This table gives calculated values of the minimum direct gaps for 10 crystals of three elements. The calculations were carried out with PBE+D3(BJ) in Quantum ESPRESSO. The mean atomic mass needs no calculation, since it is determined by the formula of each crystal.

```
crystal	minimum direct gap (eV)	mean atomic mass (u)
Sb2Te2Se (R-3m)	0.2	115.54
Sb4Te3Se3 (Pm)	0.5	110.68
CuTe2Cl (P2_1/c)	0.7	88.55
ZnCd2Te3 (I-4m2)	0.8	112.17
CdPbTe2 (R3m)	0.9	143.70
GeSnP2 (R3m)	0.9	63.32
Hg2PbI6 (R3m)	1.4	152.20
SiPCl (Ima2)	1.6	31.50
SnPb3I8 (P2/m)	2.0	146.29
Bi2SeO5 (Aem2)	3.0	72.12
```

Knowing the mean atomic mass of a crystal in this table does not allow a reliable guess at its minimum direct gap. The mean minimum direct gap is 0.6 eV among the 5 crystals that contain tellurium and 1.8 eV among those that do not. Among the crystals in the table, Bi2SeO5 has the largest minimum direct gap, at 3.0 eV, and Sb2Te2Se the smallest, at 0.2 eV.